# Volume per atom and density of selected crystals that contain cobalt

For 12 crystals that contain cobalt, the volume per atom and density given below were computed with VASP 6.6.1 at the PBEsol level.

```
crystal             volume per atom (Å³)  density (g/cm³)
CoPt9Ir6 (Cm)                      14.42            21.36
Co3InN (Pm-3m)                     10.87             9.34
ZnCo2 (CdI2 type)                  11.16             9.09
TiCo3 (Cu3Au type)                 10.95             8.52
CoPdO2 (R-3m)                      10.07             8.14
Co2Si (Pnma)                       10.26             7.88
Co2Si (P-3m1)                      10.30             7.84
Co2Si (P6_3/mmc)                   10.31             7.83
CoSi (CsCl type)                   10.37             6.97
AlCo (CsCl type)                   11.25             6.34
CoBr (P6/mmm)                      21.28             5.42
CoSi2 (I4/mcm)                     11.82             5.39
```

Among the crystals considered, CoBr has the largest volume per atom (21.28 Å³), while CoPdO2 has the smallest (10.07 Å³). For the crystals listed, the density shows no evident dependence on the volume per atom. Dividing the mean atomic mass, in u, by the volume per atom, in Å³, and multiplying by 1.6605 gives the density in g/cm³.